Computed values of change in volume per atom and distance to the site's neighbours for iron-doped crystals

Calculations with SevenNet-0 in SevenNet give the change in volume per atom and distance to the site's neighbours listed below for 16 iron-doped crystals.

| crystal | crystal structure | defect | change in volume (%) | mean distance to neighbours (Å) |
|---|---|---|---|---|
| BaSnO3 | cubic perovskite | Fe-doped, cell of 40 atoms | -0.82 | 2.08 |
| RuB2 | Pmmn | Fe-doped, cell of 24 atoms | -0.85 | 2.17 |
| GaAs | wurtzite | Fe-doped, cell of 36 atoms | -1.88 | 2.30 |
| AlGa4As5 | R3m | Fe-doped, cell of 30 atoms | -2.09 | 2.30 |
| AlB2 | P6/mmm | Fe-doped, cell of 24 atoms | -3.02 | 2.30 |
| TiCo2 | cubic Laves | Fe-doped, cell of 24 atoms | 0.27 | 2.34 |
| CoNiB | Ima2 | Fe-doped, cell of 24 atoms | 0.46 | 2.46 |
| CoNi3Si4 | Pm | Fe-doped, +2% biaxial strain in the (100) plane, cell of 32 atoms | 0.01 | 2.48 |
| NiSi | Pnma | Fe-doped, cell of 32 atoms | -0.24 | 2.48 |
| MnNi | CsCl type | Fe-doped, cell of 32 atoms | -0.45 | 2.52 |
| Zn2NiCu | Pmmm | Fe-doped, −2.4% biaxial strain in the (010) plane, cell of 32 atoms | 0.30 | 2.59 |
| Cu2Pt | P-3m1 | Fe-doped, cell of 27 atoms | -1.40 | 2.65 |
| InTe | rock salt | Fe-doped, cell of 32 atoms | -2.73 | 2.66 |
| Al | fcc | Fe-doped, cell of 36 atoms | -1.67 | 2.76 |
| Li3Al2 | R-3m | Fe-doped, +1% biaxial strain in the (0001) plane, cell of 35 atoms | -0.66 | 2.88 |
| Ti2GaN | P6_3/mmc | Fe-doped, cell of 32 atoms | -1.03 | 2.88 |

Within this table, the change in volume per atom and the distance to the site's neighbours appear to be unrelated. The mean change in volume per atom is 0.25 % for the 3 crystals that contain cobalt and -1.27 % for the others. The change in volume per atom is largest for Fe-doped CoNiB, at 0.46 %, and smallest for Fe-doped AlB2, at -3.02 %.